**On the density, lattice parameter a and density of states near the Fermi level of crystals with the half-Heusler structure that contain arsenic**

In this table you will find 6 crystals with the half-Heusler structure that contain arsenic. I computed their density, lattice parameter a and density of states near the Fermi level with r2SCAN, running the unnamed code.

| crystal | density (g/cm³) | a (Å) | DOS within 0.2 eV of the Fermi level (states/eV per atom) |
|---|---|---|---|
| NiSiAs | 5.971 | 5.6451 | 0.53 |
| CuGeAs | 6.633 | 5.9569 | 0.18 |
| NiGeAs | 7.150 | 5.7650 | 0.54 |
| GaNiAs | 7.366 | 5.6811 | 0.31 |
| PdGeAs | 7.556 | 6.0663 | 0.53 |
| PtGeAs | 10.182 | 6.0688 | 0.44 |

Broadly, I see lattice parameter a and density rising and falling together here, in the sense that a larger lattice parameter a tends to come with a higher density. Compare CuGeAs and GaNiAs. The lattice parameter a is 5.9569 Å for CuGeAs and 5.6811 Å for GaNiAs, the density 6.633 g/cm³ and 7.366 g/cm³. Here the crystal with the larger lattice parameter a has the lower density, contrary to the trend.

I would single out PdGeAs and PtGeAs: close in lattice parameter a (6.0663 Å, 6.0688 Å), clearly apart in density (7.556 g/cm³, 10.182 g/cm³). At one end of the range in lattice parameter a stands PtGeAs with 6.0688 Å, at the other NiSiAs with 5.6451 Å.